Using SIESTA, we computed the density of states near the Fermi level, lattice parameter a and density of 6 crystals of space group P-3m1 that contain phosphorus at the PBEsol level. The results are listed in the table. Unlike the other columns, the mean atomic mass does not result from the calculations and is obtained from the formula alone.

```
crystal     DOS within 0.2 eV of the Fermi level (states/eV per atom)  a (Å)  mean atomic mass (u)  density (g/cm³)
HfCu2P2                                                          0.12   3.76                    74             8.15
Y2PTe2S                                                          0.84   3.86                    83             5.79
Y2PTe2Se                                                         0.92   3.89                    90             6.06
SnP                                                              0.20   4.12                    75             4.95
NaAg2Au2P4                                                       0.40   4.12                    84             6.79
BaHg2P2                                                          0.06   4.40                   120             8.03
```

Of all entries, the lattice parameter a is largest for BaHg2P2, at 4.40 Å, and smallest for HfCu2P2, at 3.76 Å. A larger lattice parameter a is, for most of the crystals, accompanied by a higher mean atomic mass. This trend is not without exceptions. SnP has a larger lattice parameter a than Y2PTe2Se (4.12 Å against 3.89 Å), yet its mean atomic mass is lower (75 u against 90 u).